**Density and maximum zone-centre phonon frequency without LO shift of crystals that contain zinc from calculation**

Using PET-OMAD-S+D3(BJ) in UPET, we calculated the density and maximum zone-centre phonon frequency without LO shift of 13 crystals that contain zinc, which the table below summarizes.

| crystal | density (g/cm³) | max. phonon at Γ, no LO shift (cm⁻¹) |
|---|---|---|
| ZnCdSe2 (R3m) | 5.72 | 222 |
| Zn5TeS4 (R3m) | 4.79 | 350 |
| Zn5HgTe3Se3 (P3m1) | 6.30 | 238 |
| Zn2TeSe (R3m) | 5.76 | 224 |
| Zn3Hg2Te5 (I-4m2) | 6.98 | 199 |
| Zn2Cd2Te3Se (C2) | 5.99 | 218 |
| Zn3TeSe2 (P6_3mc) | 5.69 | 245 |
| Mg3ZnS4 (Pm-3m) | 3.38 | 339 |
| Zn3Te2Se (Imm2) | 5.85 | 228 |
| ZnCd3HgTe5 (Cm) | 6.50 | 189 |
| MgZn5Te6 (Pmm2) | 5.57 | 285 |
| Zn2BrCl3 (P-6m2) | 3.70 | 311 |
| Zn6TeSe3S2 (P3m1) | 5.29 | 337 |

The density is highest for Zn3Hg2Te5 (6.98 g/cm³) and lowest for Mg3ZnS4 (3.38 g/cm³). Where the density is higher, the maximum zone-centre phonon frequency without LO shift is usually lower. Compared with ZnCdSe2, Zn5HgTe3Se3 has a higher density (6.30 g/cm³ against 5.72 g/cm³) but a higher maximum zone-centre phonon frequency without LO shift (238 cm⁻¹ against 222 cm⁻¹), contrary to the trend. Separating the 10 crystals that contain tellurium from the rest gives a mean density of 5.87 g/cm³ for this group and 4.27 g/cm³ for the remainder.